For 11 crystals of four elements, the band gaps given below were obtained from AK13 calculations carried out in VASP 6.6.1. The calculations were performed on structures relaxed beforehand with PBEsol. The mean atomic mass is included for reference. It is derived from the formula rather than from the calculations.

```
crystal             mean atomic mass (u)  band gap (eV)
Ba2TiSnO6 (Fm-3m)                     54           3.31
Ba2HfTiO6 (Fm-3m)                     60           2.99
Ba2ZrTiO6 (Fm-3m)                     51           2.90
YAl2InN4 (P3m1)                       39           2.26
Ca2GaAgTe4 (I-42m)                    96           2.18
Al2GaInN4 (P3m1)                      37           1.89
Ba2TiPbO6 (Fm-3m)                     63           1.84
GaCd2AgTe4 (I-42m)                   114           1.44
BiSbTe2Se2 (Cm)                      124           0.84
In2Cu2Te3S (C2)                       96           0.78
In2Au2Te3S (C2)                      130           0.64
```

No crystal in the table exceeds the band gap of Ba2TiSnO6 (3.31 eV), and none falls below that of In2Au2Te3S (0.64 eV). A larger band gap is, for most entries, accompanied by a lower mean atomic mass. Compared with Al2GaInN4, Ba2HfTiO6 combines a larger band gap (2.99 eV versus 1.89 eV) with a higher mean atomic mass (60 u versus 37 u), contrary to the tendency stated above. Likewise, Ba2TiSnO6 combines a larger band gap than YAl2InN4 (3.31 eV versus 2.26 eV) with a higher mean atomic mass (54 u versus 39 u). For the crystals that contain tellurium, 5 in number, the band gap averages 1.18 eV. The others average 2.53 eV.